### Films with (11-20) faces: surface energy and work function

This brief collects calculated values of surface energy and work function for 16 films with (11-20) faces. All calculations were done with PBE in VASP.

| crystal | crystal structure | film | surface energy (J/m²) | work function (eV) |
|---|---|---|---|---|
| RhRu(11-20) | R-3m | 6.7 Å | 2.636 | 4.385 |
| ZnSiSb2(11-20) | P3m1 | 6.5 Å | 0.274 | 4.843 |
| Si3Sn2Pb3(11-20) | P3m1 | 4.4 Å | 0.250 | 4.040 |
| VSiC2(11-20) | P3m1 | 4.7 Å | 2.187 | 4.583 |
| PrHg2(11-20) | P6/mmm | 5.1 Å | 0.718 | 3.643 |
| ZnPtAs2(11-20) | R3m | 6.1 Å | 0.392 | 4.908 |
| CoPdO2(11-20) | R-3m | 7.2 Å | 1.405 | 4.677 |
| Y2ClF(11-20) | R3m | 3.7 Å | 0.627 | 3.093 |
| Cu2Au(11-20) | CdI2 type | 5.6 Å | 1.112 | 4.654 |
| Al5Ni2(11-20) | R-3m | 5.7 Å | 1.302 | 4.266 |
| Cu3AgPt(11-20) | R3m | 6.8 Å | 1.358 | 4.471 |
| GeSn(11-20) | NiAs type | 6.2 Å | 0.472 | 4.386 |
| AlInBi2(11-20) | R-3m | 6.4 Å | 0.408 | 4.039 |
| HfTaNb2N4(11-20) | P3m1 | 4.5 Å | 2.355 | 3.963 |
| Al2CuAg(11-20) | R3m | 8.6 Å | 0.974 | 4.071 |
| CoAgAs4(11-20) | R-3m | 4.2 Å | 0.279 | 4.762 |

The surface energy does not follow the work function in any clear way across this set. Of all entries, Y2ClF(11-20) shows the smallest work function, 3.093 eV, while ZnPtAs2(11-20) shows the largest, 4.908 eV. A similar work function does not mean a similar surface energy. For RhRu(11-20) and GeSn(11-20), the work function is 4.385 eV and 4.386 eV, while the surface energy is 2.636 J/m² and 0.472 J/m².